Below are 14 crystals that contain aluminium with their density and mean nearest-neighbour distance. The values come from calculations with rev-vdW-DF2, run in Quantum ESPRESSO.

```
crystal     structure  density (g/cm³)  mean nearest-neighbour distance (Å)
AlAuBi2Se5       P3m1            7.741                                 2.77
Al2TlAsC         P4mm            5.527                                 2.28
Al2CuGeSe5       P3m1            5.264                                 2.56
Al4In2SbN5       P3m1            5.021                                 2.03
Al2TlPC          P4mm            5.008                                 2.25
YAlB2N4          P3m1            4.272                                 1.75
AlSiTe           R-3m            3.702                                 2.51
Al2Ge2S5        P-3m1            3.481                                 2.52
AlBAsN           Amm2            3.189                                 1.68
AlB2N3           R-3c            2.423                                 1.52
AlB3PN3          Imm2            2.403                                 1.55
Al3B3PN5         Amm2            2.398                                 1.61
AlB2N3           Fmm2            2.303                                 1.50
AlBP2            Pmm2            2.165                                 1.97
```

A larger mean nearest-neighbour distance goes with a higher density in most cases here. Compare Al2Ge2S5 and Al4In2SbN5. The mean nearest-neighbour distance is larger for Al2Ge2S5 (2.52 Å) than for Al4In2SbN5 (2.03 Å). The density is lower for Al2Ge2S5 (3.481 g/cm³) than for Al4In2SbN5 (5.021 g/cm³). The mean nearest-neighbour distance ranges from 1.50 Å for AlB2N3 (Fmm2) to 2.77 Å for AlAuBi2Se5.